### Calculated net spin moment per atom and work function of films with (110) faces that contain gold

The table lists the net spin moment per atom and work function of 12 films with (110) faces that contain gold. All values were calculated with PBEsol in GPAW.

| crystal | crystal structure | film | net moment per atom (μB) | work function (eV) |
|---|---|---|---|---|
| TiAu2(110) | I4/mmm | 4.8 Å | 0.0 | 4.736 |
| TiCu2Au(110) | P4/mmm | 4.5 Å | 0.1 | 4.487 |
| Ni2AgAu(110) | – | 8 Å, Au at the surface | 0.2 | 5.250 |
| NiAu2(110) | – | 9 Å, Ni at the surface | 0.2 | 4.782 |
| TiAg2Au(110) | P4/mmm | 9.5 Å | 0.3 | 4.562 |
| VAu4(110) | I4/m | 9.1 Å | 0.5 | 4.982 |
| MnAu4(110) | I4/m | 4.6 Å | 0.8 | 5.036 |
| MnZn2Au(110) | P4/mmm | 3.9 Å | 0.9 | 4.507 |
| MnAlAu2(110) | Heusler | 8.9 Å | 1.0 | 4.727 |
| MnAu2(110) | I4/mmm | 4.7 Å | 1.5 | 4.809 |
| Mn2AlAu(110) | Pmmm | 6.7 Å | 1.7 | 4.682 |
| Mn2AuIr(110) | P4/mmm | 4.0 Å | 2.1 | 4.792 |

We find no clear link between the net spin moment per atom and the work function here. The net spin moment per atom is largest for Mn2AuIr(110), at 2.1 μB. It is smallest for TiAu2(110), at 0.0 μB. The mean net spin moment per atom is 1.3 μB for the 6 crystals that contain manganese. It is 0.2 μB for the remaining ones.